Listed here are 10 crystals of space group Fmm2 with their effective hole mass and band gap. The values come from calculations with r2SCAN, run in GPAW 26.7.0.

```
crystal,hole mass (mₑ),band gap (eV)
Si9Ge2Sn,0.2,0.355
Si9GeSn2,0.2,0.371
Ga4GeSb2Te,0.1,0.445
In2CdSnAs2P2,0.1,0.458
Al2GaInSb2As2,0.1,0.614
Cs2Tl2Br3Cl3,0.5,0.862
Rb2Pt3Se2S2,0.9,1.427
Cs2TeI3Cl3,1.3,1.885
Y3GeN3O2,1.0,2.711
Cs2SiCl3F3,1.5,5.325
```

The band gap and the effective hole mass mostly rise together in this table. Against the trend, In2CdSnAs2P2 combines a larger band gap than Si9Ge2Sn (0.458 eV versus 0.355 eV) with a smaller effective hole mass (0.1 mₑ versus 0.2 mₑ). Between Si9Ge2Sn, at 0.355 eV, and Cs2SiCl3F3, at 5.325 eV, lie all other band gaps of the table. A mean band gap of 2.691 eV holds for the 3 crystals that contain chlorine. For the remaining crystals it is 0.912 eV.